Calculations were carried out with UPET at the PET-MAD-S 1.6 level for 7 crystals of space group Imm2 that contain phosphorus. The bulk modulus, shear modulus, mean nearest-neighbour distance and maximum zone-centre phonon frequency without LO shift obtained are listed below.

| crystal | bulk modulus (GPa) | shear modulus (GPa) | mean nearest-neighbour distance (Å) | max. phonon at Γ, no LO shift (cm⁻¹) |
|---|---|---|---|---|
| Al2B3As2P3 | 109 | 76.6 | 2.11 | 712.0 |
| Al3GaInP5 | 77 | 43.9 | 2.39 | 466.6 |
| Al5As2P3 | 74 | 44.4 | 2.39 | 447.9 |
| Al3Ga2As2P3 | 73 | 44.7 | 2.38 | 426.7 |
| AlGa2SbP2 | 68 | 40.1 | 2.43 | 406.6 |
| AlIn2As2P | 63 | 31.7 | 2.52 | 377.5 |
| AlIn2SbP2 | 60 | 28.6 | 2.53 | 367.2 |

The highest shear modulus in the table is found for Al2B3As2P3 (76.6 GPa), and the lowest for AlIn2SbP2 (28.6 GPa). Crystals with a higher shear modulus tend to have a smaller mean nearest-neighbour distance. No conclusion on whether each of these crystals can be made is drawn from calculations of this kind. Some exist only on paper.